For 6 elemental crystals I calculated the density, Fermi velocity and volume per atom with rVV10, using the unnamed code, and collected the results below.

```
crystal  structure  density (g/cm³)  mean Fermi velocity (×10⁵ m/s)  volume per atom (Å³)
Ac             fcc            8.212                           3.924                 45.91
La             fcc            6.192                           4.033                 37.25
Te           Pm-3m            6.257                          15.314                 33.86
Y              fcc            4.584                           3.451                 32.20
Sc             fcc            3.073                           2.659                 24.29
S         P4_2/mnm            2.280                           4.943                 23.35
```

Density and Fermi velocity don't follow each other in any obvious way here. A similar density doesn't mean a similar Fermi velocity. La has 6.192 g/cm³ and Te has 6.257 g/cm³, but their Fermi velocity comes out at 4.033 ×10⁵ m/s and 15.314 ×10⁵ m/s.